## Comparing films that contain arsenic by surface energy, band gap, electron affinity and ionisation energy

The table brings together 10 films that contain arsenic and their surface energy, band gap, electron affinity and ionisation energy, every figure the result of a calculation with r2SCAN, run in VASP 6.6.1.

```
crystal,crystal structure,film,surface energy (J/m²),band gap (eV),electron affinity (eV),ionisation energy (eV)
Al3Ga3Sb2As3P(010),Cm,6.1 Å,0.741,0.60,4.829,5.4
GaAs(110),zinc blende,10.0 Å,0.725,1.06,4.107,5.2
Al2In3As3P2(11-20),R3m,8.3 Å,0.697,1.63,3.886,5.5
AlGa2AsP2(11-20),P3m1,3.9 Å,0.694,2.23,3.639,5.9
MgSnAs2(110),I-42d,10.8 Å,0.673,1.07,4.336,5.4
AlGa3As2P2(010),Cm,3.9 Å,0.664,2.12,3.636,5.8
In3As2P(100),I-4m2,6.4 Å,0.658,0.75,4.440,5.2
AlGa4As5(11-20),R3m,4.0 Å,0.593,1.98,3.589,5.6
Ga5Sb2As2P(11-20),R3m,8.2 Å,0.559,1.13,3.928,5.1
KSnAs(10-10),P6_3mc,3.6 Å,0.441,0.69,3.668,4.4
```

- Where the electron affinity is larger, the band gap is usually smaller.
- The comparison of MgSnAs2(110) with KSnAs(10-10) goes against the trend. With 4.336 eV to 3.668 eV, MgSnAs2(110) has the larger electron affinity, but with 1.07 eV to 0.69 eV, its band gap is the larger of the two.
- A further exception comes from AlGa2AsP2(11-20) and AlGa4As5(11-20). The electron affinity of AlGa2AsP2(11-20) is larger, 3.639 eV compared with 3.589 eV, but its band gap of 2.23 eV is larger than the 1.98 eV found for AlGa4As5(11-20).
- Al3Ga3Sb2As3P(010) has the largest electron affinity in the table, 4.829 eV, and AlGa4As5(11-20) the smallest electron affinity, 3.589 eV.